### Crystals of two elements: minimum optical phonon frequency, mean nearest-neighbour distance, maximum zone-centre phonon frequency without LO shift and minimum direct gap

Here are 16 crystals of two elements. We calculated their minimum optical phonon frequency, mean nearest-neighbour distance, maximum zone-centre phonon frequency without LO shift and minimum direct gap with HSE06+D3(BJ), using the unnamed code.

| crystal | min. optical phonon at Γ (cm⁻¹) | mean nearest-neighbour distance (Å) | max. phonon at Γ, no LO shift (cm⁻¹) | minimum direct gap (eV) |
|---|---|---|---|---|
| SiO2 (CdI2 type) | 575.77 | 1.778 | 878.79 | 8.9 |
| HfO2 (CdI2 type) | 295.44 | 2.091 | 577.45 | 6.6 |
| SO2 (Aea2) | 58.62 | 1.432 | 1376.70 | 5.0 |
| C5F4 (P2_1/c) | 19.12 | 1.331 | 1724.37 | 4.1 |
| SnO2 (CdI2 type) | 429.72 | 2.076 | 541.41 | 3.9 |
| H5C7 (P2_1) | 31.85 | 1.136 | 3241.33 | 3.7 |
| SeO2 (Aea2) | -30.79 | 1.610 | 975.31 | 3.6 |
| V2O5 (P2_1/m) | 93.77 | 1.670 | 1160.10 | 3.3 |
| HC2 (P2_1/c) | 34.89 | 1.192 | 3225.91 | 3.2 |
| GaS (C2/m) | 67.95 | 2.321 | 387.27 | 2.7 |
| SnS2 (R-3m) | 27.93 | 2.546 | 377.07 | 2.5 |
| In2O3 (Cmc2_1) | 54.85 | 2.091 | 664.77 | 2.4 |
| In2S3 (Cmc2_1) | 43.34 | 2.463 | 375.82 | 2.4 |
| GaSe (C2/m) | 54.13 | 2.431 | 321.21 | 2.1 |
| ZrS3 (P2_1/m) | 86.56 | 2.320 | 555.06 | 2.0 |
| SnS2 (P6_3/mmc) | -128.52 | 2.582 | 387.29 | 1.1 |

Which crystal has the highest maximum zone-centre phonon frequency without LO shift? That's H5C7, at 3241.33 cm⁻¹. The lowest belongs to GaSe, at 321.21 cm⁻¹. The mean nearest-neighbour distance and the maximum zone-centre phonon frequency without LO shift mostly pull in opposite directions. The crystals with the larger mean nearest-neighbour distance tend to have the lower maximum zone-centre phonon frequency without LO shift. But look at SnS2 (P6_3/mmc) and GaSe. SnS2 (P6_3/mmc) has the larger mean nearest-neighbour distance, 2.582 Å against 2.431 Å. Yet its maximum zone-centre phonon frequency without LO shift is higher: 387.29 cm⁻¹ against 321.21 cm⁻¹.

The table lists phonon frequencies. A negative number in it is really an imaginary frequency. And an imaginary frequency means the structure isn't stable in this form.